### Net spin moments per atom of crystals that contain selenium

The table below lists the net spin moments per atom of 6 crystals that contain selenium, calculated with HSE06 in the unnamed plane-wave code. Structural relaxation was done beforehand, with r2SCAN+rVV10. The mean atomic mass is determined by the formula and does not depend on the calculations.

```
crystal	structure	net moment per atom (μB)	mean atomic mass (u)
VSnSe4	C2/m	0.2	80.9
VSe2	P6_3/mmc	0.3	69.6
VMnSn2Se8	P-1	0.4	81.3
V2TeSe2S	P3m1	0.4	69.9
MnSnSe4	C2/m	0.5	81.6
MoSe2	Pa-3	0.7	84.6
```

The largest net spin moment per atom here is that of MoSe2, 0.7 μB, and the smallest is found for VSnSe4, 0.2 μB. There is a general tendency for the mean atomic mass to rise with the net spin moment per atom: a larger net spin moment per atom mostly goes with a higher mean atomic mass. The trend does not hold everywhere. Compare VSe2 and VSnSe4, with a net spin moment per atom of 0.3 μB and 0.2 μB respectively. Although VSe2 has the larger net spin moment per atom, its mean atomic mass of 69.6 u is lower than the 80.9 u found for VSnSe4.